Maximum shift of a host atom and maximum gap near the Fermi level across gallium vacancies in crystals that contain phosphorus

I ran r2SCAN calculations in VASP for 14 gallium vacancies in crystals that contain phosphorus. The table gives their maximum shift of a host atom and maximum gap near the Fermi level.

```
crystal      crystal structure                                      defect  max. shift of a host atom (Å)  max. gap near the Fermi level (eV)
GaInP2                     R3m                Ga vacancy, cell of 27 atoms                          2.249                                 0.7
Ga8Sb2As3P3                 Pm  Ga vacancy (site 6 of 8), cell of 31 atoms                          0.531                                 0.2
GaP                       R-3m                Ga vacancy, cell of 27 atoms                          0.496                                 0.5
AlGaInSb2P              C222_1                Ga vacancy, cell of 23 atoms                          0.341                                 0.4
GaIn2P3                   P3m1                Ga vacancy, cell of 23 atoms                          0.331                                 1.1
GaInAsP                     Pm  Ga vacancy (site 2 of 3), cell of 23 atoms                          0.255                                 0.6
Ga3AsP2                     Cm  Ga vacancy (site 4 of 6), cell of 35 atoms                          0.238                                 1.2
Ga5As4P                    R3m  Ga vacancy (site 2 of 5), cell of 29 atoms                          0.238                                 0.8
ZnGaPS                     R3m                Ga vacancy, cell of 27 atoms                          0.182                                 1.3
Ga3InAsP3                   Cm  Ga vacancy (site 3 of 3), cell of 31 atoms                          0.176                                 1.5
AlGa4AsP4                   Cm  Ga vacancy (site 3 of 4), cell of 29 atoms                          0.123                                 1.7
Al3GaAs2P2                  Pm                Ga vacancy, cell of 31 atoms                          0.090                                 1.1
Al3Ga2P5                    Cm  Ga vacancy (site 1 of 2), cell of 29 atoms                          0.038                                 1.1
AlGa2P3                   Imm2                Ga vacancy, cell of 29 atoms                          0.033                                 1.2
```

The Ga vacancy in GaInP2 has the largest maximum shift of a host atom in the table, at 2.249 Å. The Ga vacancy in AlGa2P3 has the smallest, at 0.033 Å. Maximum gap near the Fermi level and maximum shift of a host atom mostly move in opposite directions. Where the maximum gap near the Fermi level is larger, the maximum shift of a host atom is usually smaller.

The Ga vacancy in ZnGaPS and the Ga vacancy in Al3Ga2P5 go against this. The Ga vacancy in ZnGaPS has the larger maximum gap near the Fermi level, 1.3 eV against 1.1 eV. Yet its maximum shift of a host atom is larger, 0.182 Å against 0.038 Å. Likewise, the Ga vacancy in GaInP2 and the Ga vacancy in AlGaInSb2P do not follow it. For maximum gap near the Fermi level, the Ga vacancy in GaInP2 comes out at 0.7 eV and the Ga vacancy in AlGaInSb2P at 0.4 eV, so the Ga vacancy in GaInP2 has the larger maximum gap near the Fermi level. For maximum shift of a host atom, the Ga vacancy in GaInP2 gives 2.249 Å and the Ga vacancy in AlGaInSb2P gives 0.341 Å, so the maximum shift of a host atom of the Ga vacancy in GaInP2 is larger.